**Table of mean nearest-neighbour distance and density: crystals that contain aluminium**

Using MACE 0.3.16 and MACE-MPA-0, the mean nearest-neighbour distance and density were calculated for 14 crystals that contain aluminium. The results are tabulated below. The mean atomic mass given in the table is derived from the composition alone.

| crystal | mean nearest-neighbour distance (Å) | density (g/cm³) | mean atomic mass (u) |
|---|---|---|---|
| Al3BP4 (Cm) | 2.21 | 2.4 | 26.96 |
| Al4GaP5 (R3m) | 2.38 | 2.7 | 33.25 |
| ScAlO3 (Cc) | 1.82 | 2.7 | 23.99 |
| NbAl5 (P6_322) | 2.77 | 4.0 | 37.97 |
| TiAl4Co (Amm2) | 2.57 | 4.1 | 35.79 |
| Al3InN4 (P3m1) | 1.92 | 4.4 | 31.47 |
| Zr4MnAl7 (Amm2) | 2.73 | 4.8 | 50.73 |
| AlGa2In2As5 (I-4m2) | 2.55 | 4.9 | 77.07 |
| Nb3Al7Ru2 (Fmmm) | 2.64 | 5.9 | 55.81 |
| AlInCdO4 (R3m) | 2.02 | 6.0 | 45.46 |
| La3Al (P6_3/mmc) | 3.29 | 6.0 | 110.93 |
| AlAuTe2 (P3m1) | 2.67 | 6.3 | 119.79 |
| HfNbAlC (P-3m1) | 2.39 | 8.2 | 77.60 |
| AlCu9Pt2 (P4/mmm) | 2.61 | 10.7 | 82.42 |

There is a general tendency for the mean atomic mass to increase along with the mean nearest-neighbour distance, with some departures from it. The trend does not hold for NbAl5 and HfNbAlC. Although the mean nearest-neighbour distance of NbAl5 is larger (2.77 Å compared with 2.39 Å), its mean atomic mass of 37.97 u is lower than the 77.60 u of HfNbAlC. The largest mean nearest-neighbour distance in the table belongs to La3Al (3.29 Å), and the smallest to ScAlO3 (1.82 Å). For Nb3Al7Ru2 the mean nearest-neighbour distance is 2.64 Å and the mean atomic mass 55.81 u. For AlAuTe2 the values are 2.67 Å and 119.79 u, so only the mean atomic mass differs appreciably.